# The effective hole mass and effective electron mass of crystals of space group P3m1

For this part of the work we calculated the effective hole mass and effective electron mass of 14 crystals of space group P3m1, using PBE+D3 as implemented in CP2K, and the results are collected in the table below. The mean atomic mass depends only on the formula, so it is not an outcome of the calculations.

```
crystal    hole mass (mₑ)  mean atomic mass (u)  electron mass (mₑ)
Al3AsP2              0.31                 36.30               0.326
Ga2BP3               0.24                 40.53               0.259
Al3As2P              0.27                 43.63               0.320
Ga6AsP5              0.20                 54.01               0.101
Zn3SeS2              0.32                 56.54               0.144
Al4SbAs3             0.26                 56.81               0.142
Zn2SeS               0.34                 60.45               0.133
Zn5PbS6              0.56                 60.54               0.907
Al2SbAs              0.22                 62.66               0.099
Sn3SeS5              0.65                 66.16               0.380
Zn4TeSe2S            0.25                 72.39               0.102
Zn2CdSe3             0.22                 80.01               0.077
Zn2CdTe3             0.18                104.33               0.071
CdPbTe2              0.39                143.70               0.290
```

The largest effective electron mass in the table belongs to Zn5PbS6 (0.907 mₑ), and the smallest to Zn2CdTe3 (0.071 mₑ). There is a general tendency for the effective electron mass to be larger where the effective hole mass is larger, even if not every crystal follows it. Against this trend, Zn2SeS combines a larger effective hole mass than Ga2BP3 (0.34 mₑ versus 0.24 mₑ) with an effective electron mass that is smaller (0.133 mₑ versus 0.259 mₑ).